Below are maximum atomic spin moment and work function of 9 films that contain cobalt. All values come from r2SCAN calculations in the unnamed code. Before the calculations, each structure was relaxed with PBEsol.

```
crystal,crystal structure,film,max. spin moment of an atom (μB),work function (eV)
MnFe2Co3Ni(100),–,"10 Å, Mn at the surface",3.8,4.2
La2Co3(110),Cmce,4.3 Å,1.8,2.2
CoRh(100),–,"8 Å, Co at the surface",2.2,5.0
CoPd(110),Pmmm,8.5 Å,2.2,4.9
FeCo5(11-20),P-6m2,6.1 Å,3.1,4.4
Fe2Co3NiPt(100),–,"10 Å, Pt at the surface",3.1,5.1
CoCuAg(11-20),P3m1,5.3 Å,2.0,4.3
CoCu3(001),Cmcm,5.3 Å,2.0,4.6
Mn2Fe2Co(100),C2/m,5.7 Å,3.6,4.0
```

The maximum atomic spin moment is largest for MnFe2Co3Ni(100), at 3.8 μB, and smallest for La2Co3(110), at 1.8 μB. No clear link between the maximum atomic spin moment and the work function appears here. Of the crystals listed, 4 contain iron. Their mean maximum atomic spin moment is 3.4 μB, compared with 2.0 μB for the others.